Calculations with PBE in CP2K gave the effective hole mass and formation energy of 12 crystals that contain boron, which are listed here.

| crystal | structure | hole mass (mₑ) | formation energy (eV/atom) |
|---|---|---|---|
| LaScB2O6 | R-3 | 1.78 | -3.01 |
| ScBO3 | Pmmn | 1.64 | -2.91 |
| NbBO4 | I4_1/amd | 1.90 | -2.52 |
| Ba3Sn2B6O16 | P-1 | 6.90 | -2.34 |
| AlGaBP3 | C222_1 | 0.31 | -0.37 |
| GaBP2 | P-4m2 | 0.24 | -0.21 |
| AlB2AsP2 | I-4m2 | 0.29 | -0.19 |
| B6AsP2N3 | P31m | 0.37 | -0.13 |
| AlGaB4As6 | Cm | 0.24 | 0.03 |
| InBSbP | R3m | 0.13 | 0.12 |
| GaB2Sb2As | Imm2 | 0.16 | 0.19 |
| Al2B3Sb5 | C2 | 0.18 | 0.29 |

As a rule, though with exceptions, the crystals with a larger effective hole mass have a lower formation energy. Ba3Sn2B6O16 and LaScB2O6 run against this tendency: Ba3Sn2B6O16 has the larger effective hole mass (6.90 mₑ against 1.78 mₑ), yet its formation energy is higher (-2.34 eV/atom against -3.01 eV/atom). At 0.29 eV/atom, the formation energy of Al2B3Sb5 is the highest in the set. That of LaScB2O6, -3.01 eV/atom, is the lowest. Averaged over the 4 crystals that contain oxygen, the formation energy is -2.69 eV/atom, against -0.03 eV/atom for the rest.